### Films that contain indium: ionisation energy, mean nearest-neighbour distance and band gap

We used the unnamed code with PBEsol to calculate the ionisation energy, mean nearest-neighbour distance and band gap of 17 films that contain indium. The table shows what came out.

\begin{tabular}{lrrrrr}
\hline
crystal & crystal structure & film & ionisation energy (eV) & mean nearest-neighbour distance (Å) & band gap (eV) \\
\hline
InCdSbS(11-20) & R3m & 11.0 Å & 4.94 & 2.5822 & 0.831 \\
Ga2In3As5(11-20) & R3m & 6.3 Å & 4.97 & 2.5173 & 0.324 \\
AlInAsP(11-20) & R3m & 12.2 Å & 5.16 & 2.4366 & 0.987 \\
GaInAs2(11-20) & R3m & 10.4 Å & 4.90 & 2.4861 & 0.732 \\
AlGaIn2Sb4(11-20) & P3m1 & 6.7 Å & 4.96 & 2.7064 & 0.531 \\
InCuSe2(11-20) & R3m & 4.1 Å & 5.32 & 2.4191 & 1.280 \\
InCuO2(11-20) & P3m1 & 3.4 Å & 5.09 & 1.9420 & 0.871 \\
In4AsP3(11-20) & P3m1 & 10.5 Å & 5.23 & 2.5350 & 1.173 \\
Mg2InCuS4(100) & I-42m & 11.2 Å & 5.02 & 2.3595 & 1.163 \\
AlGaIn3P5(010) & Cm & 4.0 Å & 5.57 & 2.3591 & 1.846 \\
InCdAgSe3(010) & Cm & 4.3 Å & 5.41 & 2.5396 & 1.374 \\
LiInO2(100) & I4\_1/amd & 6.5 Å & 5.50 & 2.1172 & 1.867 \\
AlGa2In3P6(100) & C2 & 12.0 Å & 5.39 & 2.3953 & 1.195 \\
GaInTe5(100) & I-4 & 15.9 Å & 5.38 & 2.6992 & 0.903 \\
ZnInAsSe(11-20) & R3m & 16.7 Å & 5.12 & 2.4733 & 0.789 \\
In2AsP(11-20) & R3m & 8.5 Å & 5.08 & 2.5592 & 1.049 \\
GaInS2(100) & Pmn2\_1 & 9.4 Å & 5.76 & 2.3311 & 1.275 \\
\hline
\end{tabular}

- In general, the ionisation energy and the band gap go up together, although not in every case.
- GaInTe5(100) and Mg2InCuS4(100) depart from this pattern. The ionisation energy is higher for GaInTe5(100) (5.38 eV) than for Mg2InCuS4(100) (5.02 eV), yet the band gap of GaInTe5(100), at 0.903 eV, is smaller than the 1.163 eV found for Mg2InCuS4(100).
- We split the table into the 6 crystals that contain arsenic and the others. The mean ionisation energy is 5.08 eV for the first group and 5.30 eV for the second.
- GaInS2(100) comes out with the highest ionisation energy in the table, 5.76 eV, while GaInAs2(11-20) has the lowest, 4.90 eV.